### Crystals that contain palladium, with bulk modulus and longitudinal speed of sound

Given below are bulk modulus and longitudinal speed of sound of 6 crystals that contain palladium, as calculated with PET-OMat-S using UPET. No calculation was needed for the mean atomic mass, which follows directly from the formula.

```
crystal    structure  bulk modulus (GPa)  longitudinal speed of sound (km/s)  mean atomic mass (u)
TiPdSi2       P2_1/m                 138                               5.789                  52.6
MnPdS2          Pmm2                  54                               3.815                  56.4
Co3Ni4Pd        P2/m                 183                               5.653                  64.7
Cu7Pd          Fm-3m                 141                               4.731                  68.9
Ni3Pd3Sn2       Pmm2                 152                               4.502                  91.6
Ni2PdPt          R3m                 198                               4.831                 104.7
```

A tendency is seen: as the mean atomic mass rises, the bulk modulus mostly rises with it. The trend is not followed by MnPdS2 and TiPdSi2. The mean atomic mass of MnPdS2 is higher (56.4 u, against 52.6 u for TiPdSi2), while the bulk modulus of MnPdS2, at 54 GPa, is lower than the 138 GPa of TiPdSi2.